This table summarises the minimum direct gap, ionisation energy and electron affinity of 12 films that contain indium. The values are not measured but were calculated with r2SCAN in GPAW. The structures used here are those obtained from a previous relaxation with PBEsol.

```
crystal         crystal structure                     film  minimum direct gap (eV)  ionisation energy (eV)  electron affinity (eV)
NaInI2(010)                     –  12 Å, Na at the surface                    1.716                     4.1                   2.461
YInP2(110)                      –    8 Å, Y at the surface                    0.977                     4.6                   3.766
In2Tl3I5(110)                   –  15 Å, In at the surface                    1.645                     5.2                   3.985
InCl(001)                       –   9 Å, In at the surface                    2.096                     5.2                   3.324
GaInTe2(11-20)               R-3m                    4.2 Å                    0.596                     5.4                   4.763
InP(110)              zinc blende                   14.5 Å                    1.425                     5.4                   4.038
InN(110)              zinc blende                    7.1 Å                    0.815                     5.5                   4.645
Al2In3As5(100)               Imm2                    4.2 Å                    1.925                     5.6                   3.638
Al5InAs6(010)                  Cm                    6.1 Å                    0.642                     5.6                   5.024
Al2GaInP4(010)                 Cm                    7.9 Å                    1.937                     5.8                   4.151
RbInBr4(010)               P2_1/c                    3.6 Å                    2.959                     6.6                   3.753
LiInS2(11-20)                   –    8 Å, S at the surface                    3.018                     6.7                   3.718
```

At the extremes of the table are Al5InAs6(010), whose electron affinity of 5.024 eV is the largest electron affinity listed, and NaInI2(010), whose electron affinity of 2.461 eV is the smallest electron affinity. The electron affinity and the minimum direct gap move in opposite directions in most cases, though not in every pair of crystals.

RbInBr4(010) departs from this tendency. Its electron affinity is larger than that of NaInI2(010) (3.753 eV against 2.461 eV), yet its minimum direct gap is larger (2.959 eV against 1.716 eV). Although the electron affinity of YInP2(110) (3.766 eV) is close to that of LiInS2(11-20) (3.718 eV), their minimum direct gap differs markedly: 0.977 eV against 3.018 eV.